Computed values for crystals that contain silver: density and volume per atom

Below are the density and volume per atom of 17 crystals that contain silver. All values come from calculations with vdW-DF-cx in SIESTA 5.4.2.

```
crystal         structure  density (g/cm³)  volume per atom (Å³)
NiCu4Ag2             I4mm             9.71                  12.9
YAgW2O8              C2/m             7.58                  12.6
Ta2CuAgS4            P3m1             8.12                  16.9
AgF             CsCl type             8.14                  12.9
In3Ag5Au4            P3m1            12.55                  18.4
Mg2AgAu            P4/mmm             8.27                  17.7
AlAgO2             P4/mmm             5.69                  12.2
La4Al12CuAgAu2       I4mm             5.84                  20.5
CoAgAs4            P2_1/c             7.20                  17.9
LuAg            CsCl type            10.90                  21.5
InCuAgRu             Pmmm            10.35                  15.5
CoAgSb4            P2_1/c             7.92                  22.8
Rb2AgPdF6           Fm-3m             5.11                  16.2
InNiCuAg             Pmmm             9.74                  14.7
AgW             CsCl type            14.91                  16.2
Ni5AgSn2             Amm2             9.81                  13.5
LiAgCl2               R3m             3.23                  23.9
```

Of the crystals in the table, LiAgCl2 has the largest volume per atom (23.9 Å³) and AlAgO2 has the smallest volume per atom (12.2 Å³). In this table, the density and the volume per atom show no clear relation to each other.

The mean atomic mass in u, divided by the volume per atom in Å³ and multiplied by 1.6605, gives the density in g/cm³. AgF and Mg2AgAu have nearly the same density (8.14 g/cm³ and 8.27 g/cm³), but clearly different values of volume per atom: 12.9 Å³ and 17.7 Å³.